### Table of volume per atom and density for crystals with the fcc structure

For 11 crystals with the fcc structure, the volume per atom and density were calculated with MACE-MPA-0, using MACE 0.3.16, and are collected in the table.

<table>
<tr><th>crystal</th><th>volume per atom (Å³)</th><th>density (g/cm³)</th></tr>
<tr><td>W</td><td>16.85</td><td>18.119</td></tr>
<tr><td>Ta</td><td>18.61</td><td>16.144</td></tr>
<tr><td>Pd</td><td>15.52</td><td>11.386</td></tr>
<tr><td>Mo</td><td>16.32</td><td>9.764</td></tr>
<tr><td>Fe</td><td>10.30</td><td>9.007</td></tr>
<tr><td>Mn</td><td>11.28</td><td>8.086</td></tr>
<tr><td>Sb</td><td>27.13</td><td>7.453</td></tr>
<tr><td>Zr</td><td>23.32</td><td>6.497</td></tr>
<tr><td>Sc</td><td>24.72</td><td>3.020</td></tr>
<tr><td>Sr</td><td>54.80</td><td>2.655</td></tr>
<tr><td>Na</td><td>36.55</td><td>1.044</td></tr>
</table>

The volume per atom is largest for Sr and smallest for Fe, with values of 54.80 Å³ and 10.30 Å³ respectively. In general, the volume per atom is smaller where the density is higher.

An exception is seen for W and Fe: W has the higher density of the two (18.119 g/cm³ against 9.007 g/cm³), yet its volume per atom is larger (16.85 Å³ against 10.30 Å³). Density is mean atomic mass divided by volume per atom. For W, the mean atomic mass is 184 u, against 56 u for Fe, and this difference outweighs the larger volume per atom of W. W is therefore the denser.